# Crystals that contain strontium: mean nearest-neighbour distance and maximum zone-centre phonon frequency without LO shift

The table lists mean nearest-neighbour distance and maximum zone-centre phonon frequency without LO shift for 11 crystals that contain strontium. All values were calculated with PBEsol in VASP.

| crystal | structure | mean nearest-neighbour distance (Å) | max. phonon at Γ, no LO shift (cm⁻¹) |
|---|---|---|---|
| Sr2CuAuO4 | C2/m | 2.0817 | 620.9 |
| SrNi5 | P6/mmm | 2.4872 | 287.5 |
| Sr2CaMoO6 | I4/m | 2.0794 | 792.7 |
| BaSrPI | R3m | 3.1735 | 216.5 |
| Sr2Bi | I4/mmm | 3.4019 | 135.4 |
| Sr2HfPbO6 | P4/mmm | 2.2296 | 763.6 |
| Sr2HfTiO6 | P4mm | 2.0845 | 824.8 |
| Ba2SrTeO6 | R-3 | 2.1442 | 710.3 |
| SrTi2PbO6 | P4/mmm | 2.1148 | 779.3 |
| SrAgTeF | P4/nmm | 2.6818 | 253.3 |
| SrMgSe2 | P4/mmm | 2.9515 | 207.6 |

Sorted by maximum zone-centre phonon frequency without LO shift, the crystals show a mostly falling mean nearest-neighbour distance. A crystal with a higher maximum zone-centre phonon frequency without LO shift usually has a smaller mean nearest-neighbour distance. Compare Sr2HfPbO6 and Sr2CuAuO4. For Sr2HfPbO6, the maximum zone-centre phonon frequency without LO shift is 763.6 cm⁻¹, for Sr2CuAuO4 it is 620.9 cm⁻¹. So the maximum zone-centre phonon frequency without LO shift of Sr2HfPbO6 is higher. But the mean nearest-neighbour distance of Sr2HfPbO6, 2.2296 Å, is larger than that of Sr2CuAuO4, 2.0817 Å. The mean nearest-neighbour distance is largest for Sr2Bi (3.4019 Å) and smallest for Sr2CaMoO6 (2.0794 Å).